## Results for crystals that contain antimony: maximum zone-centre phonon frequency without LO shift, formation energy and volume per atom

The maximum zone-centre phonon frequency without LO shift, formation energy and volume per atom of 10 crystals that contain antimony were obtained from MACE-MPA-0 calculations performed with MACE 0.3.16 and are collected in the table.

| crystal | max. phonon at Γ, no LO shift (cm⁻¹) | formation energy (eV/atom) | volume per atom (Å³) |
|---|---|---|---|
| Sr3Sb4 (Fdd2) | 142 | −0.81 | 35.1 |
| InSbSe3 (Immm) | 153 | −0.20 | 26.5 |
| CuSbSe2 (R3m) | 178 | −0.05 | 26.8 |
| Ni3Ag3Sb2 (P4mm) | 180 | 0.04 | 16.5 |
| GaIn4Sb5 (I-4m2) | 186 | −0.12 | 34.8 |
| NaLi2Sb (Heusler) | 276 | −0.58 | 20.0 |
| LiAuSb (P4/nmm) | 278 | −0.22 | 23.1 |
| Ga4Sb2AsP (Pm) | 328 | −0.25 | 25.7 |
| LaZn2SbO6 (R-3) | 638 | −2.13 | 14.0 |
| SrCaGaSbO6 (I-4) | 730 | −2.37 | 12.4 |

Among the crystals listed, the volume per atom is largest for Sr3Sb4, at 35.1 Å³, and smallest for SrCaGaSbO6, at 12.4 Å³. A tendency is observed for the volume per atom to be smaller where the maximum zone-centre phonon frequency without LO shift is higher.

A departure from this tendency is seen for Ga4Sb2AsP and Ni3Ag3Sb2. Although the maximum zone-centre phonon frequency without LO shift of Ga4Sb2AsP (328 cm⁻¹) is higher than that of Ni3Ag3Sb2 (180 cm⁻¹), its volume per atom is larger, at 25.7 Å³ against 16.5 Å³. For CuSbSe2 and Ni3Ag3Sb2, the maximum zone-centre phonon frequency without LO shift is nearly identical (178 cm⁻¹ and 180 cm⁻¹), but the volume per atom differs markedly (26.8 Å³ and 16.5 Å³).